**Debye temperature and lattice thermal conductivity at 300 K of crystals that contain sulfur**

The table lists 16 crystals that contain sulfur with their Debye temperature and lattice thermal conductivity at 300 K. We calculate all values with PET-OMAD-S in UPET 0.3.1.

```
crystal              elastic Debye temperature (K)  lattice thermal conductivity at 300 K (W/(m K))
CdHg2SeS2 (Cmc2_1)                          162.52                                              0.8
MgHg2S3 (I-4m2)                             187.38                                              1.3
Cd2HgSeS2 (Imm2)                            178.01                                              1.8
Zn3HgSe2S2 (P3m1)                           245.00                                              2.4
Cd3HgS4 (P-4m2)                             196.12                                              2.7
Mg3HgS4 (P-4m2)                             253.19                                              3.4
Cd2TeS (P-4m2)                              177.24                                              4.5
CdZnS2 (P3m1)                               269.07                                              7.0
MgZnCdS3 (P3m1)                             277.53                                              8.9
Zn3CdSeS3 (P3m1)                            286.05                                              9.7
Ca2MgS3 (P-3m1)                             468.02                                             10.6
Li2S (antifluorite)                         570.97                                             11.7
ZnCd3S4 (P-43m)                             247.94                                             11.7
ZnCd2S3 (Imm2)                              253.82                                             11.7
CdS (wurtzite)                              213.30                                             14.7
FeS2 (Pnnm)                                 695.18                                             64.9
```

As a rule, a higher Debye temperature comes with a higher lattice thermal conductivity at 300 K. The rule is a tendency, not a law. CdS has a Debye temperature of 213.30 K and a lattice thermal conductivity at 300 K of 14.7 W/(m K). MgZnCdS3 has a higher Debye temperature, 277.53 K. Its lattice thermal conductivity at 300 K, 8.9 W/(m K), is nonetheless lower. This pair goes against the trend.

Not every crystal here is known to be makeable. These calculations do not settle that, and some crystals exist only on paper.